### Results for crystals that contain aluminium: mean nearest-neighbour distance, band gap and density

The table lists 7 crystals that contain aluminium with their mean nearest-neighbour distance, band gap and density. We calculated these values with PBE+D3(BJ), using VASP.

| crystal | mean nearest-neighbour distance (Å) | band gap (eV) | density (g/cm³) |
|---|---|---|---|
| AlSb (R-3m) | 2.797 | 0.000 | 5.5 |
| AlGaTl2Se3S (P3m1) | 2.558 | 0.328 | 6.1 |
| AlGaIn2Se6 (Cm) | 2.501 | 0.920 | 5.0 |
| Al3InAs4 (Pm) | 2.470 | 1.210 | 4.3 |
| AlCuAsBr (R3m) | 2.457 | 0.000 | 4.9 |
| Al4Se3S3 (P2/m) | 2.399 | 0.559 | 3.7 |
| AlB3N4 (C2/m) | 1.498 | 2.024 | 2.5 |

We observe a positive trend between the density and the mean nearest-neighbour distance. Exceptions may occur. Compare AlGaTl2Se3S with AlSb. The density is higher for AlGaTl2Se3S (6.1 g/cm³ against 5.5 g/cm³). The mean nearest-neighbour distance is smaller for AlGaTl2Se3S (2.558 Å against 2.797 Å). Among these crystals, the density is highest for AlGaTl2Se3S (6.1 g/cm³). It is lowest for AlB3N4 (2.5 g/cm³).

Calculations with PBE+D3(BJ) typically underestimate band gaps relative to measurement.